Change in volume per atom and distance to the site's neighbours were calculated for 9 iodine-doped crystals with PBE in the unnamed plane-wave code and are collected below.

\begin{tabular}{lrrrr}
\hline
crystal & crystal structure & defect & change in volume (\%) & mean distance to neighbours (Å) \\
\hline
Ag2S & Cmcm & I-doped, cell of 24 atoms & 4.952 & 2.999 \\
Cd2TeSe & R3m & I-doped, cell of 28 atoms & 3.520 & 3.129 \\
GaCuS2 & Cm & I-doped, −1\% biaxial strain in the (10-10) plane, cell of 32 atoms & 3.087 & 2.741 \\
Cd3Hg2Se2S3 & R3m & I-doped, cell of 40 atoms & 2.812 & 3.013 \\
CdHg2Te3 & P3m1 & I-doped, cell of 24 atoms & 2.642 & 3.212 \\
CdS & P6\_3mc & I-doped, cell of 48 atoms & 2.463 & 3.027 \\
LaClO & P4/nmm & I-doped, cell of 48 atoms & 1.943 & 3.614 \\
Cs2BrCl & R-3m & I-doped, cell of 28 atoms & 1.407 & 3.798 \\
TeSe & C2 & I-doped, cell of 36 atoms & 0.507 & 3.132 \\
\hline
\end{tabular}

- The largest distance to the site's neighbours belongs to I-doped Cs2BrCl (3.798 Å) and the smallest to I-doped GaCuS2 (2.741 Å).
- In most rows a larger change in volume per atom goes with a smaller distance to the site's neighbours.
- I-doped Cd2TeSe and I-doped Cd3Hg2Se2S3 go against the trend. Change in volume per atom: 3.520 % and 2.812 %. Distance to the site's neighbours: 3.129 Å and 3.013 Å, so the distance to the site's neighbours of I-doped Cd2TeSe is larger.
- The 4 crystals that contain sulfur average 2.945 Å in distance to the site's neighbours. The others average 3.377 Å.